Results for crystals of space group P3m1 that contain sulfur: transverse speed of sound, elastic constant C12 and mean nearest-neighbour distance

The table lists the transverse speed of sound, elastic constant C12 and mean nearest-neighbour distance of 15 crystals of space group P3m1 that contain sulfur, as calculated with PET-MAD-S 1.6 in UPET.

```
crystal      transverse speed of sound (km/s)  C12 (GPa)  mean nearest-neighbour distance (Å)
Pb3TeSeS                                 1.73         27                               3.0816
Hg4Te2SeS                                1.23         35                               2.6970
Cd4Te2SeS                                1.64         35                               2.6756
Hg3TeSeS                                 1.30         34                               2.6504
Hg4Se3S                                  1.37         41                               2.6414
Cd3TeSeS                                 1.70         35                               2.6325
Cd4TeSeS2                                1.73         40                               2.5966
Hg4TeS3                                  1.34         41                               2.5951
Mg2Cd4Se3S3                              1.94         46                               2.5444
Mg6Se5S                                  2.38         38                               2.5417
Mg5Hg3SeS7                               1.98         47                               2.4868
Zn4Te2SeS                                2.29         39                               2.4734
ZnHgSeS                                  1.77         45                               2.4602
Zn2Cd2SeS3                               2.15         48                               2.4010
Zn2Be2SeS3                               3.38         52                               2.2045
```

The mean nearest-neighbour distance broadly runs against the transverse speed of sound: where the transverse speed of sound is higher, the mean nearest-neighbour distance is mostly smaller. The tendency does not hold for every pair. For Pb3TeSeS, the transverse speed of sound is higher than for Hg4TeS3 (1.73 km/s and 1.34 km/s), but the mean nearest-neighbour distance is larger (3.0816 Å and 2.5951 Å). The tendency is also not followed by Mg6Se5S relative to ZnHgSeS. At 2.38 km/s, the transverse speed of sound of Mg6Se5S is higher than that of ZnHgSeS (1.77 km/s), whereas the mean nearest-neighbour distance of Mg6Se5S, at 2.5417 Å, is larger than that of ZnHgSeS, at 2.4602 Å. For the 4 crystals that contain zinc, the transverse speed of sound averages 2.40 km/s. The other crystals average 1.67 km/s.